Listed below are 7 crystals of two elements with their net spin moments per atom, as obtained from r2SCAN calculations in VASP. Structures: relaxed with PBEsol prior to the calculations reported here. The mean atomic mass follows directly from the formula of each crystal and is not a result of the calculations.

```
crystal          net moment per atom (μB)  mean atomic mass (u)
MnTe (Cmc2_1)                         0.0                    91
Mn5O8 (C2/m)                          0.1                    31
Mn5Se8 (C2/m)                         0.2                    70
TiAs (P6_3/mmc)                       0.3                    61
Cr2Te3 (P-31c)                        1.2                    97
CrF2 (P2_1/c)                         1.3                    30
Co6Ru (Cmcm)                          1.7                    65
```

Of all entries, Co6Ru has the largest net spin moment per atom, 1.7 μB, and MnTe the smallest net spin moment per atom, 0.0 μB. A relation between mean atomic mass and net spin moment per atom cannot be made out from these values. Among the 3 crystals that contain manganese, the net spin moment per atom averages 0.1 μB. The other crystals average 1.1 μB.